## Effective hole mass and formation energy across crystals that contain sulfur

What we had here were 9 crystals that contain sulfur, and for each of them we calculated the effective hole mass and formation energy with PBEsol, using Quantum ESPRESSO.

| crystal | structure | hole mass (mₑ) | formation energy (eV/atom) |
|---|---|---|---|
| BaPb3S4O12 | Pm | 5.464 | −1.5862 |
| Ba2Hf7S16 | R-3 | 1.225 | −1.6933 |
| Mg6SeS5 | P3m1 | 0.704 | −1.3827 |
| Zn2AlCuS4 | I-42m | 0.555 | −0.8312 |
| Sc2GaInS6 | R3 | 0.521 | −1.2243 |
| LiScS2 | R-3m | 0.489 | −1.8489 |
| MgZn5S6 | P3m1 | 0.476 | −0.9138 |
| Zn2Cd3Se2S3 | Cm | 0.250 | −0.6492 |
| Cd4TeSeS2 | Cm | 0.189 | −0.5164 |

Cd4TeSeS2 stood out with the highest formation energy of the set, −0.5164 eV/atom, and LiScS2 with the lowest formation energy, −1.8489 eV/atom. On the whole, effective hole mass and formation energy pulled in opposite directions here. Where the effective hole mass was larger, the formation energy was mostly lower. An exception we marked was Mg6SeS5. Its effective hole mass of 0.704 mₑ was larger than the 0.489 mₑ of LiScS2, but its formation energy of −1.3827 eV/atom came out higher than the −1.8489 eV/atom of LiScS2. The 3 crystals that contain zinc had a mean formation energy of −0.7981 eV/atom, compared with −1.3753 eV/atom for the others.